## Computed change in volume per atom, maximum gap near the Fermi level and distance to the site's neighbours of selected aluminium-doped crystals

For 17 aluminium-doped crystals, the change in volume per atom, maximum gap near the Fermi level and distance to the site's neighbours were calculated in VASP with PBEsol. The results are tabulated here.

| crystal | crystal structure | defect | change in volume (%) | max. gap near the Fermi level (eV) | mean distance to neighbours (Å) |
|---|---|---|---|---|---|
| CdS | wurtzite | Al-doped, cell of 36 atoms | −0.42 | 1.103 | 2.299 |
| Mg3ZnS4 | P-6m2 | Al-doped, cell of 32 atoms | 0.69 | 1.611 | 2.443 |
| Zn2SeS | R3m | Al-doped, cell of 28 atoms | 1.87 | 1.351 | 2.349 |
| CdP2 | I4_122 | Al-doped, cell of 24 atoms | −1.36 | 0.454 | 2.475 |
| Zn3SeS2 | Imm2 | Al-doped, cell of 30 atoms | 1.84 | 1.687 | 2.355 |
| ZnS | P6_3mc | Al-doped, +1.6% biaxial strain in the (0001) plane, cell of 32 atoms | 0.20 | 2.000 | 2.302 |
| Si2GeN4 | Imma | Al-doped, cell of 28 atoms | −0.47 | 2.074 | 1.965 |
| Si4GeC5 | P3m1 | Al-doped, cell of 40 atoms | 0.03 | 1.130 | 1.972 |
| ZrSiO4 | F-43m | Al-doped, cell of 24 atoms | 2.70 | 4.907 | 1.749 |
| TiSn3S8 | R-3m | Al-doped, cell of 24 atoms | −3.04 | 0.314 | 2.430 |
| Nb4Co4Sn3Pb | P-43m | Al-doped, cell of 24 atoms | −1.07 | 0.909 | 2.496 |
| SiGe | zinc blende | Al-doped, cell of 32 atoms | 0.61 | 0.407 | 2.447 |
| Mg4ZnO5 | R-3m | Al-doped, cell of 40 atoms | 0.98 | 2.942 | 1.973 |
| MgHgS2 | R3m | Al-doped, +1.5% biaxial strain in the (0001) plane, cell of 28 atoms | −0.80 | 0.835 | 2.285 |
| ZrSiC2 | P6_3mc | Al-doped, cell of 32 atoms | 0.90 | 0.811 | 2.060 |
| MgZnO2 | R-3m | Al-doped, cell of 32 atoms | 0.75 | 2.115 | 1.977 |
| Mg2ZnO3 | P-3m1 | Al-doped, cell of 24 atoms | 1.22 | 2.958 | 2.001 |

A larger maximum gap near the Fermi level mostly goes with a smaller distance to the site's neighbours in this table. Compare Al-doped Mg3ZnS4 and Al-doped ZrSiC2: maximum gap near the Fermi level 1.611 eV against 0.811 eV, distance to the site's neighbours 2.443 Å against 2.060 Å. Despite the larger maximum gap near the Fermi level, Al-doped Mg3ZnS4 has the larger distance to the site's neighbours. The mean maximum gap near the Fermi level is 3.231 eV among the 4 crystals that contain oxygen and 1.130 eV among the others.